For 14 films that contain oxygen, the band gap, electron affinity and ionisation energy given below were calculated with LDA, using Quantum ESPRESSO. Structural relaxation preceded these calculations and was performed with PBE.

| crystal | crystal structure | film | band gap (eV) | electron affinity (eV) | ionisation energy (eV) |
|---|---|---|---|---|---|
| In2O3(10-11) | R-3c | 9.2 Å | 0.81 | 6.2 | 6.97 |
| Ta2O5(010) | Pmmn | 19.7 Å | 0.99 | 5.0 | 5.97 |
| CaTa2O6(100) | P4_2/mnm | 9.8 Å | 2.88 | 5.0 | 7.85 |
| ZnO(11-20) | wurtzite | 4.9 Å | 1.57 | 4.9 | 6.46 |
| Al2CO(100) | Ima2 | 7.9 Å | 0.27 | 4.9 | 5.13 |
| SiO2(110) | I-4 | 12.5 Å | 3.61 | 4.8 | 8.38 |
| Cu2O(111) | Pn-3m | 10.0 Å | 0.51 | 4.8 | 5.27 |
| Ga2O3(0001) | R-3c | 6.8 Å | 2.79 | 4.6 | 7.43 |
| CO2(001) | P4_12_12 | 16.9 Å | 5.51 | 3.9 | 9.45 |
| TaAlO4(110) | C2/m | 3.6 Å | 4.09 | 3.6 | 7.65 |
| MgO(110) | rock salt | 10.5 Å | 2.05 | 3.0 | 5.01 |
| Ba2SO(11-20) | P3m1 | 6.9 Å | 1.96 | 2.1 | 4.04 |
| Cs2O(11-20) | R-3m | 8.5 Å | 0.61 | 1.7 | 2.34 |
| BaCO3(11-20) | R3m | 5.4 Å | 4.07 | 1.5 | 5.60 |

A higher ionisation energy tends to accompany a larger band gap, though not in every case. In2O3(10-11) and MgO(110) are one exception. In2O3(10-11) has the higher ionisation energy of the two, 6.97 eV compared with 5.01 eV, while its band gap, 0.81 eV, is smaller than that of MgO(110), 2.05 eV. Cu2O(111) and Ba2SO(11-20) also run counter to the tendency. Although Cu2O(111) has the higher ionisation energy, at 5.27 eV compared with 4.04 eV, its band gap of 0.51 eV is smaller than the 1.96 eV of Ba2SO(11-20). The highest and lowest values of the ionisation energy are those of CO2(001) (9.45 eV) and Cs2O(11-20) (2.34 eV).